Summary of transverse speed of sound and shear modulus for crystals of two elements

The following table gives transverse speed of sound and shear modulus for 10 crystals of two elements. These are calculated values, obtained with the chgnet package at the CHGNet 0.3.0 level.

```
crystal   structure  transverse speed of sound (km/s)  shear modulus (GPa)
Al2O3          C2/m                              4.60                 74.3
ScP       rock salt                              2.69                 24.1
Gd2O3          R-3c                              2.36                 42.8
NbSi2        P6_222                              2.19                 26.8
VFe       CsCl type                              2.00                 29.5
TiW2           Fmmm                              1.76                 43.9
Si5Ge3         Amm2                              1.50                  7.4
AuPd3          Cmmm                              1.15                 17.7
YHg       CsCl type                              0.97                  8.7
Au3Pd    Cu3Au type                              0.91                 13.8
```

- The shear modulus ranges from 7.4 GPa for Si5Ge3 to 74.3 GPa for Al2O3.
- The data suggest that the shear modulus is generally higher for crystals with a higher transverse speed of sound.
- ScP and TiW2 are an exception: the transverse speed of sound of ScP is higher (2.69 km/s against 1.76 km/s), but its shear modulus of 24.1 GPa is lower than that of TiW2 (43.9 GPa).
- Another exception concerns Si5Ge3 and Au3Pd. Although Si5Ge3 has the higher transverse speed of sound of the two, 1.50 km/s as opposed to 0.91 km/s, its shear modulus of 7.4 GPa is lower than the 13.8 GPa found for Au3Pd.